### Crystals of space group C2/m that contain silver: band gap and formation energy

For 17 crystals of space group C2/m that contain silver, the band gap and formation energy were calculated with PBE using Quantum ESPRESSO 7.5, and the results are collected in the table below. Note the mean atomic mass column: it comes straight from the formula rather than from the calculations.

| crystal | mean atomic mass (u) | band gap (eV) | formation energy (eV/atom) |
|---|---|---|---|
| AgAu3Pd4 | 141 | 0.000 | -0.069 |
| InAg3 | 110 | 0.000 | -0.006 |
| NaAg4I5 | 109 | 1.268 | -0.493 |
| Ag2IBr | 106 | 0.777 | -0.337 |
| NaAg4Br5 | 85 | 1.084 | -0.639 |
| Mg2Ag5 | 84 | 0.000 | -0.182 |
| InAg3Bi2O6 | 79 | 1.512 | -0.847 |
| Cs2CuAgO2 | 78 | 1.301 | -0.876 |
| TiAg | 78 | 0.000 | 0.074 |
| InAg7O4 | 78 | 0.000 | -0.149 |
| Li2AgBr3 | 60 | 2.564 | -1.197 |
| Al5Cu3Ag2 | 54 | 0.000 | -0.127 |
| Cu7AgO4 | 51 | 0.511 | -0.362 |
| Al3Ag | 47 | 0.000 | 0.005 |
| V4Ag2O11 | 35 | 0.686 | -1.926 |
| Li2AgF3 | 30 | 2.134 | -2.235 |
| Na5Li2AgO4 | 25 | 1.060 | -1.085 |

Averaged over the 3 crystals that contain lithium, the band gap is 1.919 eV. The remaining crystals average 0.510 eV. As the band gap becomes larger, the formation energy mostly becomes lower, with some exceptions. Compare NaAg4I5 with V4Ag2O11: NaAg4I5 has the larger band gap (1.268 eV against 0.686 eV) but the higher formation energy (-0.493 eV/atom against -1.926 eV/atom).